8 crystals that contain germanium listed. Their formation energy and mean nearest-neighbour distance were calculated with optB88-vdW, run in SIESTA.

```
crystal,structure,formation energy (eV/atom),mean nearest-neighbour distance (Å)
Sc2TiGeO6,R3,-3.1818,2.01
ZrGeO4,I4_1/a,-2.7892,1.87
Mg2SiGeN4,Pc,-1.1561,1.88
GeSb2S4,R3m,-0.4162,2.71
Ge2SeS,Pmn2_1,-0.3887,2.56
PtGe,Pnma,-0.3846,2.54
GeSb2S4,R-3m,-0.1789,2.60
TaWSi2Ge2,P4/mmm,-0.0638,2.69
```

Largest value of mean nearest-neighbour distance is for GeSb2S4 (R3m) (2.71 Å). Smallest is for ZrGeO4 (1.87 Å). Mean nearest-neighbour distance and formation energy tend to rise together here. There are exceptions. Not all pairs follow. For GeSb2S4 (R3m), mean nearest-neighbour distance is 2.71 Å and formation energy is -0.4162 eV/atom. For PtGe, mean nearest-neighbour distance is 2.54 Å and formation energy is -0.3846 eV/atom. So the larger mean nearest-neighbour distance comes with the lower formation energy here. ZrGeO4 and Mg2SiGeN4 have nearly the same mean nearest-neighbour distance (1.87 Å and 1.88 Å). Their formation energies differ clearly: -2.7892 eV/atom and -1.1561 eV/atom.